For 9 point defects in crystals that contain silicon we now have maximum gap near the Fermi level and outward shift of the neighbours, calculated at the PBEsol level in GPAW 26.7.0. They are all in the table.

| crystal | crystal structure | defect | max. gap near the Fermi level (eV) | mean outward shift of neighbours (Å) |
|---|---|---|---|---|
| SiGe5 | C222_1 | Ge-on-Si antisite, cell of 24 atoms | 0.23 | 0.036 |
| SiGe3 | R3m | Si-on-Ge antisite (next to 3 Ge and 1 Si), cell of 28 atoms | 0.30 | -0.040 |
| Si5Ge3 | Cmm2 | Si-on-Ge antisite (next to 1 Ge and 3 Si), cell of 32 atoms | 0.34 | -0.039 |
| Si4SnC5 | P3m1 | Si vacancy (site 2 of 4), cell of 39 atoms | 0.35 | 0.256 |
| SiGe | Imm2 | Si-on-Ge antisite (next to 3 Ge and 1 Si), cell of 32 atoms | 0.39 | -0.035 |
| Si9Ge | R3m | Si-on-Ge antisite, cell of 40 atoms | 0.45 | -0.034 |
| TiSiC2 | P3m1 | Ti-on-Si antisite, cell of 36 atoms | 1.03 | 0.095 |
| Si3Ge3N8 | C2 | N vacancy (site 3 of 4), cell of 27 atoms | 1.11 | -0.056 |
| Ge2SiN4 | Imma | Ge-on-Si antisite, cell of 28 atoms | 2.27 | 0.067 |

Of all crystals in the table, the Ge-on-Si antisite in Ge2SiN4 has the largest maximum gap near the Fermi level (2.27 eV) and the Ge-on-Si antisite in SiGe5 the smallest maximum gap near the Fermi level (0.23 eV). In this table, maximum gap near the Fermi level and outward shift of the neighbours don't show any clear relation.